The table below gives the calculated density, minimum optical phonon frequency and maximum zone-centre phonon frequency without LO shift of 13 crystals that contain tin, obtained with LDA in SIESTA.

```
crystal     structure  density (g/cm³)  min. optical phonon at Γ (cm⁻¹)  max. phonon at Γ, no LO shift (cm⁻¹)
CuAuPd4Sn2       Pmmm           12.337                            63.22                                205.25
TiFe2Sn       Heusler            8.882                           240.08                                277.36
In2NiSn       Heusler            8.409                           -68.52                                130.69
WSnTe4          P-6m2            8.377                            14.72                                232.20
Sr2HfSnO6        C2/m            7.224                            73.49                                810.67
ZnSnO3            R-3            6.896                           126.13                                625.15
ZnSnO3            R3m            6.628                           121.15                                588.02
Sr2ZrSnO6        C2/m            6.026                            70.72                                790.62
GeSn2Se6        P-31m            5.994                            48.40                                254.22
SnSeS            P3m1            5.469                           152.77                                306.08
CdSn3Te4        P-43m            4.981                           -31.34                                135.95
ZrSnS4           P2/m            4.421                            45.14                                331.49
Si3Sn            P3m1            3.661                            66.30                                467.95
```

The maximum zone-centre phonon frequency without LO shift and the density do not appear to be related here in any clear way. At the top end, CuAuPd4Sn2 reaches a density of 12.337 g/cm³, and at the bottom end Si3Sn has 3.661 g/cm³.

In the table of phonon frequencies, a negative value stands for an imaginary frequency, which means the structure is not stable in this form. Calculations of this kind do not show whether all of these crystals can be made, and some exist only on paper.